We calculated densities of states near the Fermi level for 12 crystals that contain nickel with PBEsol, running Quantum ESPRESSO 7.5. The values follow. All calculations use structures relaxed with PBE. The mean atomic mass column follows directly from each formula.

| crystal | DOS within 0.2 eV of the Fermi level (states/eV per atom) | mean atomic mass (u) |
|---|---|---|
| Al4Ni (R-3m) | 0.39 | 33 |
| CoNiSi4 (P4/mmm) | 0.20 | 38 |
| CoNiSi4 (R-3m) | 0.19 | 38 |
| AlNi (CsCl type) | 0.42 | 43 |
| NiSi (P2_13) | 0.35 | 43 |
| CoNiSi2 (Pmn2_1) | 0.35 | 43 |
| TiAlNi6 (P4/mmm) | 0.67 | 53 |
| ZrAlNi (P-62m) | 0.53 | 59 |
| Co3Ni3Mo2 (P4mm) | 1.18 | 68 |
| Ni2Cu3Ag3 (P-6m2) | 0.52 | 79 |
| Fe2NiIr (P4/mmm) | 1.09 | 91 |
| NiCu2Ir (Pmm2) | 1.21 | 95 |

The density of states near the Fermi level is highest for NiCu2Ir and lowest for CoNiSi4 (R-3m). A higher mean atomic mass tends to go with a higher density of states near the Fermi level, though not without exceptions. Ni2Cu3Ag3 and TiAlNi6 go against this tendency. The mean atomic mass of Ni2Cu3Ag3 is 79 u and that of TiAlNi6 is 53 u, but the density of states near the Fermi level of Ni2Cu3Ag3, 0.52 states/eV per atom, is lower than that of TiAlNi6, 0.67 states/eV per atom. For the 4 crystals that contain silicon, the density of states near the Fermi level averages 0.27 states/eV per atom. The remaining crystals average 0.75 states/eV per atom.